For 13 point defects in crystals that contain nitrogen I calculated the outward shift of the neighbours, defect formation energy and maximum shift of a host atom with PBEsol, using Quantum ESPRESSO 7.5, and the following table sets out the results.

| crystal | crystal structure | defect | mean outward shift of neighbours (Å) | defect formation energy (eV) | max. shift of a host atom (Å) |
|---|---|---|---|---|---|
| Si3N4 | P31c | Si vacancy (site 1 of 2), cell of 27 atoms | 0.472 | 9.9 | 1.073 |
| Ti3AlN4 | P-43m | Al vacancy, cell of 31 atoms | 0.282 | 2.1 | 0.282 |
| Al3InN4 | Cm | Al vacancy (site 2 of 3), cell of 31 atoms | 0.281 | 8.9 | 0.343 |
| GaInN2 | P3m1 | Ga vacancy (site 2 of 2), cell of 31 atoms | 0.244 | 6.7 | 0.260 |
| Zr2Hf2CN2 | R3m | Hf vacancy (6-fold site), cell of 27 atoms | 0.098 | 5.8 | 0.108 |
| ZrTi2N3 | P-3m1 | N vacancy (next to 3 Ti and 3 Zr), cell of 23 atoms | 0.051 | 3.2 | 0.079 |
| VMoN2 | P-6m2 | V vacancy, cell of 31 atoms | 0.042 | 3.5 | 0.134 |
| Hf4CN3 | Cmmm | N vacancy (site 1 of 2), cell of 31 atoms | 0.033 | 3.3 | 0.034 |
| Cu3N | ReO3 type | Cu vacancy, cell of 31 atoms | 0.013 | 0.8 | 0.064 |
| Nb2CN | P-3m1 | N vacancy (site 2 of 2), cell of 47 atoms | 0.004 | 3.2 | 0.062 |
| TiNb7N8 | Pmm2 | N vacancy (site 3 of 4), cell of 31 atoms | 0.004 | 3.1 | 0.042 |
| Ta2WMoN4 | P3m1 | Ta-on-Mo antisite, cell of 32 atoms | 0.001 | −1.3 | 0.024 |
| Sc3AlN4 | Pmmm | Al-on-Sc antisite (site 2 of 2), +0.75% biaxial strain in the (100) plane, cell of 32 atoms | −0.064 | 2.3 | 0.081 |

If we sort the table by defect formation energy, the Ta-on-Mo antisite in Ta2WMoN4 comes at one end with −1.3 eV and the Si vacancy in Si3N4 at the other with 9.9 eV. Where the defect formation energy is higher, the outward shift of the neighbours is mostly larger as well. Compare the V vacancy in VMoN2 and the Al vacancy in Ti3AlN4. The defect formation energy is 3.5 eV for the V vacancy in VMoN2 and 2.1 eV for the Al vacancy in Ti3AlN4, the outward shift of the neighbours 0.042 Å and 0.282 Å. Here the crystal with the higher defect formation energy has the smaller outward shift of the neighbours, contrary to the trend. For the defect energies, atoms are exchanged with the pure elements, and the defects are neutral.